All values of formation energy, mean nearest-neighbour distance and band gap in the table refer to 10 crystals of space group R3 and were computed with Quantum ESPRESSO 7.5 at the PBEsol level.

```
crystal,formation energy (eV/atom),mean nearest-neighbour distance (Å),band gap (eV)
Pt4Bi5P3,-0.2867,2.53,0.000
AlCo4Ge3,-0.3402,2.35,0.000
TaWMoC3,-0.2371,2.20,0.000
Ti3InO6,-2.5678,2.00,0.000
Na2VBiO6,-1.6925,1.99,1.101
GaIn2BiO6,-1.5511,2.07,1.662
LiTa2AgO6,-2.3974,2.00,2.205
Zr3Ge3N8,-0.7431,1.90,2.220
Li4TaNb3O12,-2.6807,1.92,3.470
LaScAl2O6,-3.3272,1.96,4.493
```

The mean nearest-neighbour distance tends to decrease as the band gap increases, so that crystals whose band gap is larger mostly show a smaller mean nearest-neighbour distance. This trend does not hold for every pair, however. Of LaScAl2O6 and Zr3Ge3N8, LaScAl2O6 has the larger band gap (4.493 eV against 2.220 eV), yet its mean nearest-neighbour distance (1.96 Å) is larger than that of Zr3Ge3N8 (1.90 Å).